I calculated the volume per atom, formation energy and lattice parameter b of 6 crystals of space group Pm that contain chlorine with PET-MAD-S 1.6+D3(BJ), using UPET, and the values are collected in the table below.

| crystal | volume per atom (Å³) | formation energy (eV/atom) | b (Å) |
|---|---|---|---|
| La2Br5Cl | 30.0 | -2.5845 | 4.5157 |
| LaBrCl2 | 27.7 | -2.7592 | 4.4211 |
| La2BrCl5 | 27.0 | -2.8153 | 4.3960 |
| Li2Mo6P3Cl3 | 18.9 | -0.5283 | 4.3573 |
| Bi4S4Br3Cl | 27.1 | -0.8213 | 4.0556 |
| Bi4S4BrCl3 | 26.2 | -0.8599 | 4.0245 |

I get the largest lattice parameter b for La2Br5Cl (4.5157 Å) and the smallest lattice parameter b for Bi4S4BrCl3 (4.0245 Å). I see a general trend: a larger lattice parameter b usually comes with a larger volume per atom. I'd point out La2BrCl5 and Bi4S4Br3Cl as a counterexample. La2BrCl5 has a lattice parameter b of 4.3960 Å and Bi4S4Br3Cl one of 4.0556 Å, while their volumes per atom are 27.0 Å³ and 27.1 Å³, so the volume per atom of La2BrCl5 is smaller. Split by whether they contain lanthanum, the crystals give mean lattice parameters b of 4.4443 Å (those 3) and 4.1458 Å (the rest).